Elastic constant C44 and maximum zone-centre phonon frequency without LO shift in a set of crystals of space group P4_2/mnm that contain oxygen

Below are the elastic constant C44 and maximum zone-centre phonon frequency without LO shift of 8 crystals of space group P4_2/mnm that contain oxygen. We calculated them with CHGNet 0.3.0, using the chgnet package.

| crystal | C44 (GPa) | max. phonon at Γ, no LO shift (cm⁻¹) |
|---|---|---|
| SiO2 | 195.7 | 856 |
| TiO2 | 92.0 | 797 |
| GeO2 | 112.0 | 767 |
| HfO2 | 81.5 | 759 |
| In2MoO6 | 36.8 | 757 |
| Al2MoO6 | 89.8 | 743 |
| Ga2MoO6 | 57.6 | 737 |
| SnO2 | 54.1 | 661 |

SiO2 has the highest maximum zone-centre phonon frequency without LO shift in the table, at 856 cm⁻¹. SnO2 has the lowest maximum zone-centre phonon frequency without LO shift, at 661 cm⁻¹. Crystals with a higher elastic constant C44 tend to have a higher maximum zone-centre phonon frequency without LO shift as well. The rule is not strict. Ga2MoO6 and In2MoO6 break the pattern. With 57.6 GPa against 36.8 GPa, Ga2MoO6 has the higher elastic constant C44. Its maximum zone-centre phonon frequency without LO shift of 737 cm⁻¹ is lower than the 757 cm⁻¹ of In2MoO6. Look at this series, where one element moves down a group: SiO2 856 cm⁻¹, GeO2 767 cm⁻¹, SnO2 661 cm⁻¹. The maximum zone-centre phonon frequency without LO shift falls at every step.